**On the volume per atom and density of crystals that contain vanadium**

The table below lists the volume per atom and density of 13 crystals that contain vanadium, as they were calculated with SevenNet-0 in SevenNet. The mean atomic mass was not a result of the calculations. It followed directly from the formula.

```
crystal,structure,volume per atom (Å³),density (g/cm³),mean atomic mass (u)
V3Mo2,R-3m,14.4,7.963,68.9
HfVO4,P-4m2,10.4,7.788,48.9
V2CrFe,P4/mmm,11.9,7.328,52.4
TiVMnFe,P4mm,12.3,7.103,52.4
YVCoAg,Amm2,18.9,6.730,76.7
V4CoRu,P4/mmm,15.0,6.714,60.6
V2AlCu,P3m1,13.9,5.765,48.1
VB,Cmcm,9.1,5.633,30.9
HfTi2VO8,C2/m,11.2,5.624,37.8
TiNbV2O8,Cmm2,11.1,4.617,30.9
TiV3O8,Pmm2,10.5,4.343,27.4
Na2VFeO4,C2/m,11.0,4.081,27.1
LiVAsO5,Pnma,11.9,3.705,26.6
```

Where the density was higher, the mean atomic mass was mostly higher too. One exception was HfVO4: its density was higher than that of YVCoAg (7.788 g/cm³ against 6.730 g/cm³), yet its mean atomic mass, 48.9 u, was lower than the 76.7 u of YVCoAg.

YVCoAg was the less dense of the two even though its atoms were heavier. The reason was the room they took up: the volume per atom was 18.9 Å³, against 10.4 Å³ for HfVO4, and density is the mean atomic mass divided by the volume per atom. Crystals that contain oxygen, of which there were 6, had a mean density of 5.026 g/cm³, compared with 6.748 g/cm³ for all others. The density ranged from 3.705 g/cm³ for LiVAsO5 to 7.963 g/cm³ for V3Mo2.